We calculated the elastic constant C12, mean nearest-neighbour distance and elastic constant C44 for 11 crystals that contain zirconium using MACE-MPA-0 in MACE, and the results are gathered in the table.

| crystal | structure | C12 (GPa) | mean nearest-neighbour distance (Å) | C44 (GPa) |
|---|---|---|---|---|
| Zr4CoAg | I422 | 116 | 2.80 | 21.29 |
| Zr3Ge3N8 | R3 | 69 | 1.91 | 38.70 |
| Zr2CuOs | P4/mmm | 121 | 2.84 | 57.17 |
| Zr6InCoSb | P-62m | 78 | 2.82 | 62.85 |
| ZrV3N4 | Pm-3m | 146 | 2.13 | 67.92 |
| SrZrO3 | cubic perovskite | 77 | 2.27 | 71.38 |
| ZrHfV2N4 | P4/mmm | 176 | 2.17 | 82.18 |
| Zr2HfCrN4 | P4mm | 190 | 2.15 | 87.25 |
| ZrHfN2 | P4/mmm | 225 | 2.28 | 99.59 |
| ZrSiO | P4/nmm | 178 | 2.29 | 107.69 |
| ZrC | wurtzite | 146 | 2.22 | 118.10 |

There is a general tendency for a higher elastic constant C12 to go with a higher elastic constant C44. Do not expect it to hold for every pair. Zr2CuOs runs against this trend. Its elastic constant C12 is higher than that of SrZrO3 (121 GPa against 77 GPa), yet its elastic constant C44 is lower (57.17 GPa against 71.38 GPa). A further case is Zr2HfCrN4 compared with ZrC: Zr2HfCrN4 has a higher elastic constant C12, 190 GPa against 146 GPa, but an elastic constant C44 that is lower, 87.25 GPa against 118.10 GPa. At 225 GPa, ZrHfN2 tops the table in elastic constant C12, while Zr3Ge3N8 sits at the bottom with 69 GPa. If you separate out the 3 crystals that contain hafnium, their mean elastic constant C12 comes to 197 GPa. The remaining crystals have a mean of 116 GPa.